For this report I calculated the band gaps of 8 crystals of space group R-3m that contain oxygen, using PBE+D3(BJ) in GPAW 26.7.0, and the results are gathered in the table below. All structures had first been relaxed with PBEsol, and these relaxed structures were then used for the calculations. It should be said that the mean atomic mass is taken from the formula and is not an output of the calculations.

\begin{tabular}{lrr}
\hline
crystal & mean atomic mass (u) & band gap (eV) \\
\hline
InCu3O2 & 56 & 0.000 \\
Cu3AuO2 & 70 & 0.416 \\
Cu3AgO2 & 55 & 0.731 \\
Cu2O & 48 & 1.174 \\
LiCu3O2 & 38 & 1.270 \\
KCu3O2 & 44 & 1.322 \\
NaCu3O2 & 41 & 1.323 \\
MgZnO2 & 30 & 2.671 \\
\hline
\end{tabular}

In most cases a higher mean atomic mass goes with a smaller band gap. Cu3AuO2 and InCu3O2 are a case where the tendency fails, since Cu3AuO2 has the higher mean atomic mass (70 u compared with 56 u) but a band gap that is larger (0.416 eV compared with 0.000 eV).